Calculated with PBE in Quantum ESPRESSO 7.5, the band gap and formation energy of 13 crystals that contain oxygen are collected in the table below. The column of mean atomic mass needs no calculation, since it follows from the formula.

```
crystal              mean atomic mass (u)  band gap (eV)  formation energy (eV/atom)
Ca2VFeO6 (P4/mmm)                    28.3           0.00                     -2.3706
Mg2CdO3 (P3m1)                       34.8           1.03                     -2.0219
Ba2Sc2CuO6 (I4/mmm)                  47.6           0.00                     -2.3749
Y6WO12 (R-3)                         47.9           3.14                     -3.3353
CdCu2O3 (P3m1)                       47.9           0.00                     -0.5257
SrCaHf2O4F4 (Pm)                     52.1           4.61                     -3.5478
LaSc2BiO6 (I-42m)                    53.4           2.22                     -2.8434
LaScTa2O8 (Cm)                       56.1           3.43                     -3.1270
Sn4BiSb3O14 (R-3m)                   57.9           2.07                     -1.3195
Rb2Hf2O5 (P4/mmm)                    67.5           1.98                     -2.7353
LuInO3 (P6_3/mmc)                    67.6           1.96                     -2.5414
Ba2SnPbO6 (Fm-3m)                    69.7           0.00                     -1.9052
Lu2O3 (R-3c)                         79.6           4.60                     -3.6499
```

The band gap and the formation energy tend to move in opposite directions: crystals with a larger band gap mostly show a lower formation energy. With a band gap of 2.07 eV, Sn4BiSb3O14 exceeds Ba2Sc2CuO6 (0.00 eV) in this respect, yet the formation energy of Sn4BiSb3O14, -1.3195 eV/atom, is higher than that of Ba2Sc2CuO6, -2.3749 eV/atom.